# Calculated Young's modulus, Debye temperature, maximum zone-centre phonon frequency without LO shift and elastic constant C13 of crystals that contain zirconium

This table summarizes Young's modulus, Debye temperature, maximum zone-centre phonon frequency without LO shift and elastic constant C13 of 15 crystals that contain zirconium, as computed at the PET-OMAD-S level with UPET 0.3.1.

```
crystal            Young's modulus (GPa)  elastic Debye temperature (K)  max. phonon at Γ, no LO shift (cm⁻¹)  C13 (GPa)
ZrCu2Sb2 (P-3m1)                      79                          244.1                                 226.8       39.2
Zr4AlCd (P-6m2)                      103                          291.1                                 282.1       51.5
ZrHfC (R3m)                          106                          268.0                                 601.5       63.4
ZrCd3 (I4/mmm)                        80                          226.4                                 171.4       74.5
Zr2TaC3 (I4/mmm)                     390                          598.8                                 659.5       76.8
ZrSe (WC type)                       192                          401.8                                 240.0       91.7
ZrMoCN (P4/mmm)                      350                          616.3                                 569.3       95.5
Zr3Hf3RuN7 (I4mm)                    359                          541.0                                 742.7      108.7
Zr3Hf3WN7 (I4mm)                     328                          493.5                                 618.0      112.2
ZrHf2C2N (P3m1)                      397                          549.3                                 647.9      142.0
ZrTi6N7 (R-3m)                       397                          807.5                                 621.4      187.8
ZrTi4Nb3N8 (R3m)                     362                          694.4                                 613.4      206.2
ZrW2MoN4 (P3m1)                      524                          631.5                                 930.3      208.9
ZrNb2CN2 (P3m1)                      338                          607.2                                 620.9      209.0
Zr3Ta2Nb2N7 (R3m)                    333                          538.5                                 600.8      216.2
```

Among all entries, ZrW2MoN4 has the highest Young's modulus at 524 GPa, while ZrCu2Sb2 has the lowest at 79 GPa. In general, Debye temperature and Young's modulus rise together in this set.

For ZrMoCN and ZrHf2C2N, the trend is reversed: 616.3 K against 549.3 K in Debye temperature, but 350 GPa against 397 GPa in Young's modulus, so the Young's modulus of ZrMoCN is lower. A mean Young's modulus of 376 GPa is found for the 9 crystals that contain nitrogen. The remaining crystals average 158 GPa.